Calculations with r2SCAN in VASP 6.6.1 supply the maximum atomic spin moment and mean nearest-neighbour distance of the 16 crystals that contain manganese gathered in the following table. The mean atomic mass is given by the chemical formula alone and was not calculated.

```
crystal         structure  max. spin moment of an atom (μB)  mean nearest-neighbour distance (Å)  mean atomic mass (u)
BaSrMn2O6           P-6m2                               2.8                               2.0806                  43.1
Mn3PtO              P-4m2                               4.1                               2.1855                  75.2
MnS2                 Pa-3                               1.2                               2.2435                  39.7
ScMn2AlC           P4/mmm                               3.7                               2.2591                  38.8
Mn2BeSeS2            P3m1                               4.4                               2.2929                  43.7
MnCr3Co4Ge4          C2/m                               3.6                               2.4441                  61.4
MnAlNi2           Heusler                               3.7                               2.4960                  49.8
MnGaS2I              P2/m                               4.3                               2.5050                  63.1
MnFe2NiPt2         P4/mmm                               4.0                               2.5993                 102.6
MnAgSi       half-Heusler                               4.2                               2.6000                  63.6
MnAl            CsCl type                               3.3                               2.6200                  41.0
MnGa4Ir3            Im-3m                               3.4                               2.6258                 113.8
MnPd            CsCl type                               4.2                               2.6923                  80.7
MnTe          zinc blende                               4.5                               2.7626                  91.3
SrMnAgAs2           I-4m2                               4.1                               2.7676                  80.1
Cs2MnSe2             Ibam                               4.4                               3.0176                  95.7
```

Across the table, the mean nearest-neighbour distance is largest for Cs2MnSe2 (3.0176 Å) and smallest for BaSrMn2O6 (2.0806 Å). Broadly, the mean atomic mass and the mean nearest-neighbour distance move in the same direction: the higher the one, the larger the other, with some exceptions. An exception appears with Mn3PtO and MnAl. Although Mn3PtO has the higher mean atomic mass (75.2 u against 41.0 u), its mean nearest-neighbour distance of 2.1855 Å is smaller than the 2.6200 Å of MnAl.